Single layers: electron affinity, ionisation energy and minimum direct gap

Here we collect 9 single layers and list their electron affinity, ionisation energy and minimum direct gap. All values were calculated with PBEsol, using Quantum ESPRESSO. The crystal structures were relaxed beforehand with a different method, PBE.

| crystal | electron affinity (eV) | ionisation energy (eV) | minimum direct gap (eV) |
|---|---|---|---|
| CdPbO2 | 2.4 | 3.960 | 2.72 |
| GeTe | 3.5 | 4.305 | 0.88 |
| InCuTe2 | 4.1 | 4.703 | 0.60 |
| TaIBrO | 4.2 | 5.074 | 0.91 |
| BiSbTe3 | 4.6 | 5.224 | 1.06 |
| InCuSe2 | 4.3 | 5.266 | 0.94 |
| NbIBrO | 4.5 | 5.342 | 0.90 |
| CuInS2 | 4.6 | 5.697 | 1.07 |
| HfSnS4 | 6.3 | 6.615 | 0.89 |

The minimum direct gap runs from 0.60 eV for InCuTe2 up to 2.72 eV for CdPbO2. Knowing the electron affinity of a crystal here tells you little about its minimum direct gap. The 3 crystals that contain oxygen have a mean minimum direct gap of 1.51 eV. For the others the mean is 0.91 eV.